**Calculated minimum direct gaps for crystals that contain bromine**

We start from a table of 8 crystals that contain bromine. The columns give the minimum direct gaps, which were obtained from PBE0@PBE calculations run in GPAW. Keep in mind that the geometries come from an earlier relaxation with r2SCAN. The mean atomic mass listed here follows from the formula and does not depend on the calculations.

| crystal | mean atomic mass (u) | minimum direct gap (eV) |
|---|---|---|
| BaBr2 (Pnma) | 99.0 | 6.21 |
| Ca6As3Br2Cl (P31m) | 55.0 | 3.12 |
| CsRbGe2Br6 (Pm) | 84.3 | 4.93 |
| Ca6P3Br2Cl (P31m) | 44.1 | 3.48 |
| CsCaBr3 (P6_3/mmc) | 82.5 | 6.39 |
| Mg4PBr5 (P-62m) | 52.8 | 3.83 |
| Y2Br3N (Ibam) | 71.9 | 5.01 |
| Ca6Sb3Br2Cl (P31m) | 66.8 | 2.71 |

If we sort by minimum direct gap, CsCaBr3 comes out on top with 6.39 eV and Ca6Sb3Br2Cl ends up last with 2.71 eV. As a rule, mean atomic mass and minimum direct gap move together in this table. A higher mean atomic mass tends to come with a larger minimum direct gap, though not in every case. Compare Ca6Sb3Br2Cl and Ca6P3Br2Cl. Ca6Sb3Br2Cl has the higher mean atomic mass, 66.8 u against 44.1 u. But its minimum direct gap, 2.71 eV, is smaller than the 3.48 eV of Ca6P3Br2Cl. Splitting the table helps here. The 3 crystals that contain chlorine average 3.10 eV in minimum direct gap, while the rest average 5.27 eV.